With MACE-MPA-0 in MACE 0.3.16, we calculate the Young's modulus, maximum zone-centre phonon frequency without LO shift and Poisson's ratio of 11 crystals of space group P-42m and list them below.

```
crystal     Young's modulus (GPa)  max. phonon at Γ, no LO shift (cm⁻¹)  Poisson's ratio
ZrHf2NbO8                   106.9                                   682           0.4204
CaCdHg6S8                    34.3                                   276           0.3772
CaBe6CdS8                    61.4                                   557           0.3566
Al5Ga3Au4                    84.0                                   285           0.3458
Si6SnC                       70.1                                   464           0.3420
Si6SnPb                      70.3                                   389           0.3191
AlGaIn2Sb4                   54.0                                   281           0.3033
Sc2Ga5InN8                  154.9                                   661           0.2980
ScAl2GaN4                   218.0                                   692           0.2911
AlGaB2As4                   101.4                                   401           0.2867
AlGaB2N4                    343.3                                   862           0.2507
```

The maximum zone-centre phonon frequency without LO shift ranges from 276 cm⁻¹ for CaCdHg6S8 to 862 cm⁻¹ for AlGaB2N4. On the whole, the crystals with the higher Young's modulus also have the higher maximum zone-centre phonon frequency without LO shift. The tendency fails for Al5Ga3Au4 against CaBe6CdS8: the Young's modulus of Al5Ga3Au4 is higher (84.0 GPa versus 61.4 GPa), and still its maximum zone-centre phonon frequency without LO shift is lower (285 cm⁻¹ versus 557 cm⁻¹). On average, the maximum zone-centre phonon frequency without LO shift is 738 cm⁻¹ for the 3 crystals that contain nitrogen and 417 cm⁻¹ for the others. Whether all of these crystals can be made remains open, since calculations of this kind do not settle it. Some exist only on paper.